For 10 films that contain germanium, the table gives ionisation energy, electron affinity and band gap. Everything in it was computed with LDA in VASP. The structures themselves come from an earlier relaxation with PBEsol, not with the method used here.

```
crystal          crystal structure              film  ionisation energy (eV)  electron affinity (eV)  band gap (eV)
SiGe3(10-11)                  R-3m  10.3 Å, H-capped                    4.66                   3.832           0.83
Si3Ge2(001)                   C2/m  10.6 Å, H-capped                    5.00                   3.846           1.15
GeSn(11-20)                   P3m1   8.6 Å, H-capped                    4.60                   4.136           0.47
Si5Ge(100)                    Imm2   7.8 Å, H-capped                    4.82                   3.731           1.08
GeO2(100)                   rutile             8.9 Å                    8.75                   6.651           2.10
GeSnTeS(11-20)                 R3m             8.3 Å                    4.90                   4.265           0.64
SiGe(110)              zinc blende  13.7 Å, H-capped                    4.55                   3.732           0.82
GeSe2(110)                   I-42d            12.2 Å                    6.24                   4.860           1.38
Ge2BiSbTe5(010)                 Cm             6.1 Å                    4.68                   3.996           0.69
Ge2SiN4(010)                P2_1/m             6.0 Å                    6.49                   5.042           1.45
```

Crystals with a higher ionisation energy mostly have a larger band gap as well, though not in every case. It doesn't hold for GeSnTeS(11-20) and SiGe3(10-11). With 4.90 eV against 4.66 eV, GeSnTeS(11-20) has the higher ionisation energy of the two, yet its band gap (0.64 eV) is smaller than that of SiGe3(10-11) (0.83 eV). The band gap ranges from 0.47 eV for GeSn(11-20) up to 2.10 eV for GeO2(100).